The table below lists the change in volume per atom and distance to the site's neighbours of 10 lanthanum-doped crystals, as calculated with PET-OMat-S in UPET 0.3.1.

```
crystal,crystal structure,defect,change in volume (%),mean distance to neighbours (Å)
Ac2ZnPb,Heusler,"La-doped, cell of 32 atoms",-0.6,3.463
SrPt2,cubic Laves,"La-doped, cell of 24 atoms",-0.1,3.290
Pa3Sb4,I-43d,"La-doped, cell of 28 atoms",1.1,3.248
YN,rock salt,"La-doped, cell of 54 atoms",1.0,2.531
YTaO4,P2/c,"La-doped, cell of 24 atoms",3.1,2.492
CeO2,fluorite,"La-doped, cell of 24 atoms",2.1,2.473
HfO2,P2_1/c,"La-doped, cell of 24 atoms",5.4,2.389
CaClF,P6_3/mmc,"La-doped, cell of 24 atoms",1.4,2.378
ZrHf2TiO8,I-4,"La-doped, cell of 48 atoms",2.7,2.354
Mg3Zn5O8,Pm,"La-doped, cell of 32 atoms",4.5,2.281
```

The largest distance to the site's neighbours in the table is found for La-doped Ac2ZnPb, at 3.463 Å, and the smallest distance to the site's neighbours for La-doped Mg3Zn5O8, at 2.281 Å. If the crystals are compared pairwise, the one with the larger distance to the site's neighbours mostly has the smaller change in volume per atom. The trend does not hold for La-doped YTaO4 and La-doped CaClF: although La-doped YTaO4 has the larger distance to the site's neighbours of the two (2.492 Å against 2.378 Å), its change in volume per atom of 3.1 % is larger than the 1.4 % of La-doped CaClF. A second departure from the trend is seen for La-doped HfO2 and La-doped ZrHf2TiO8. Here the larger distance to the site's neighbours is held by La-doped HfO2, at 2.389 Å as opposed to 2.354 Å, whereas its change in volume per atom of 5.4 % is larger than the value of 2.7 % calculated for La-doped ZrHf2TiO8. The crystals La-doped HfO2 and La-doped CaClF have nearly the same distance to the site's neighbours (2.389 Å and 2.378 Å), yet their values of change in volume per atom differ clearly: 5.4 % against 1.4 %. For the 5 crystals that contain oxygen, the distance to the site's neighbours averages 2.398 Å. The remaining crystals average 2.982 Å.